**Point defects in crystals that contain carbon: change in volume per atom and density of states near the Fermi level**

Calculations with LDA, run in VASP 6.6.1, provide the change in volume per atom and density of states near the Fermi level of the 10 point defects in crystals that contain carbon listed below.

```
crystal,crystal structure,defect,change in volume (%),DOS within 0.4 eV of the Fermi level (states/eV per atom)
Nb2AlMo2C3,P6_3/mmc,25% W,0.1,0.46
NbSiC2,P3m1,12.5% Ga,1.2,0.25
Al3InC3,P-6m2,4.76% N,-0.7,0.24
HfC,rock salt,6.25% Nb,-0.7,0.16
ZrNbCN,R3m,14.3% S,3.4,0.33
TiTa2NbC4,Cmmm,12.5% Ge,7.5,0.33
HfTiC2,R-3m,"Ag-doped, cell of 28 atoms",1.1,0.22
Nb6C5,C2/m,20% B,1.4,0.27
Co2C,Pnnm,12.5% P,4.1,0.83
Ta4NbC5,R-3m,25% Hf,1.9,0.29
```

A higher density of states near the Fermi level is usually accompanied by a larger change in volume per atom in this table. An exception is Nb2AlMo2C3 with 25% W compared with Nb6C5 with 20% B. Its density of states near the Fermi level is higher: 0.46 states/eV per atom versus 0.27 states/eV per atom. Its change in volume per atom is smaller: 0.1 % versus 1.4 %.